## Crystals that contain magnesium: calculated maximum zone-centre phonon frequency without LO shift, volume per atom, density and density of states near the Fermi level

Listed below are 10 crystals that contain magnesium, each with its maximum zone-centre phonon frequency without LO shift, volume per atom, density and density of states near the Fermi level as calculated with PBEsol in VASP.

```
crystal          structure  max. phonon at Γ, no LO shift (cm⁻¹)  volume per atom (Å³)  density (g/cm³)  DOS within 0.2 eV of the Fermi level (states/eV per atom)
Mg2Hf          cubic Laves                                 446.6                 20.99             5.99                                                        1.6
MgW2O6               P-31m                                 724.1                 11.12             8.10                                                        0.7
MgCoO2                R-3m                                 550.2                  9.15             5.23                                                        0.7
Mg3Sn             P6_3/mmc                                 251.3                 22.07             3.60                                                        0.5
BaMgGa3              I-4m2                                 234.2                 23.00             5.35                                                        0.4
BaMg2Si2            I4/mmm                                 363.9                 23.22             3.46                                                        0.3
MgTaO3    cubic perovskite                                 654.1                 12.49             6.74                                                        0.3
MgAuAs              P6_3mc                                 216.7                 19.14             8.56                                                        0.2
LiMgPdSb             F-43m                                 327.9                 16.94             6.36                                                        0.1
Lu2MgC2              P-3m1                                 467.7                 14.77             8.95                                                        0.1
```

As a rule, the volume per atom tends to be smaller where the maximum zone-centre phonon frequency without LO shift is higher. For BaMg2Si2, the maximum zone-centre phonon frequency without LO shift of 363.9 cm⁻¹ exceeds the 216.7 cm⁻¹ of MgAuAs, yet its volume per atom is larger, 23.22 Å³ against 19.14 Å³, contrary to the trend. Between MgAuAs and MgW2O6 lies the full spread in maximum zone-centre phonon frequency without LO shift, from 216.7 cm⁻¹ to 724.1 cm⁻¹.